Calculations with PBEsol in VASP 6.6.1 provided the density and lattice parameter a of 14 crystals of space group Fd-3m that contain nitrogen, which are summarized in the table below. Unlike the other columns, the mean atomic mass is taken from the formula and not from the calculations.

| crystal | density (g/cm³) | mean atomic mass (u) | a (Å) |
|---|---|---|---|
| Ni3N4 | 6.287 | 33.16 | 7.89 |
| Hf2CN | 13.488 | 95.75 | 9.10 |
| La2AsN | 6.693 | 91.69 | 11.33 |
| Hf3N4 | 10.836 | 84.50 | 8.98 |
| YScN2 | 5.281 | 40.47 | 9.34 |
| CsW2N6 | 6.435 | 64.96 | 10.65 |
| Co3N4 | 6.500 | 33.26 | 7.81 |
| Fe3N4 | 6.121 | 31.94 | 7.86 |
| Si3N4 | 4.009 | 20.04 | 7.75 |
| Sn3N4 | 7.401 | 58.88 | 9.04 |
| ScGaN2 | 5.744 | 35.67 | 8.71 |
| Zr4Ru2N | 8.372 | 83.01 | 12.26 |
| Zr3N4 | 5.836 | 47.10 | 9.09 |
| Nb2CN | 8.140 | 52.96 | 8.84 |

Of all entries, Si3N4 shows the smallest lattice parameter a, 7.75 Å, and Zr4Ru2N the largest, 12.26 Å. There is a general tendency for the lattice parameter a to be larger in crystals whose mean atomic mass is higher. An exception is found in Hf3N4 and YScN2. The mean atomic mass is 84.50 u for Hf3N4 and 40.47 u for YScN2, so Hf3N4 has the higher mean atomic mass, while its lattice parameter a, 8.98 Å, is smaller than that of YScN2, 9.34 Å.